Band gaps were calculated for 6 crystals that contain sodium with PBE in the unnamed plane-wave code and are collected below. Input structures: relaxed with PBEsol. Note on mean atomic mass: derived from the formula only.

```
crystal    structure  band gap (eV)  mean atomic mass (u)
Na2CO3          C2/m           4.10                 17.66
Na2SO4          Fddd           5.21                 20.29
Na6S5O          P31m           0.96                 26.19
NaYCu5Ir5       Cmm2           0.00                115.89
NaYAg5Ir5       Cmm2           0.00                134.36
NaYAu5Ir5       Cmm2           0.00                171.49
```

- Where the mean atomic mass is higher, the band gap is mostly smaller.
- Na2SO4 vs Na2CO3: the mean atomic mass of Na2SO4 is higher (20.29 u vs 17.66 u), its band gap larger (5.21 eV vs 4.10 eV). Contrary to the trend.
- 3 crystals contain oxygen. Their mean band gap is 3.42 eV, against 0.00 eV for the rest.

Whether every crystal listed here can be synthesized is not settled by calculations of this kind, and some are known only on paper.